This table holds 7 nitrogen interstitials in crystals that contain silicon. Its columns give the density of states near the Fermi level and defect formation energy. All values came from PBE calculations in CP2K.

| crystal | crystal structure | defect | DOS within 0.4 eV of the Fermi level (states/eV per atom) | defect formation energy (eV) |
|---|---|---|---|---|
| WSi2 | I4/mmm | N interstitial, cell of 28 atoms | 0.16 | 2.730 |
| W2MoSi4Ge2 | Cm | N interstitial, cell of 28 atoms | 0.21 | 2.475 |
| NbWMoSi6 | Imm2 | N interstitial, cell of 28 atoms | 0.22 | 2.104 |
| Pd6Si2Ge | P3 | N interstitial, cell of 28 atoms | 0.27 | 2.323 |
| NiSi2 | fluorite | N interstitial, cell of 25 atoms | 0.28 | 1.744 |
| NbSi2 | P6_222 | N interstitial, cell of 28 atoms | 0.30 | 1.591 |
| ZrSi2 | Fddd | N interstitial, cell of 37 atoms | 0.32 | 0.136 |

Density of states near the Fermi level and defect formation energy tended to move in opposite directions. A higher density of states near the Fermi level usually came with a lower defect formation energy. Compare the N interstitial in Pd6Si2Ge with the N interstitial in NbWMoSi6. The density of states near the Fermi level of the N interstitial in Pd6Si2Ge was 0.27 states/eV per atom, that of the N interstitial in NbWMoSi6 was 0.22 states/eV per atom. The defect formation energy came to 2.323 eV and 2.104 eV. So the defect formation energy of the N interstitial in Pd6Si2Ge was higher, against the tendency. The N interstitial in ZrSi2 had the highest density of states near the Fermi level in the table, 0.32 states/eV per atom. The N interstitial in WSi2 had the lowest, 0.16 states/eV per atom. The 3 crystals that contain tungsten had a mean density of states near the Fermi level of 0.20 states/eV per atom. The others averaged 0.29 states/eV per atom. We treated neutral defects only. The energies refer to exchange of atoms with the pure elements.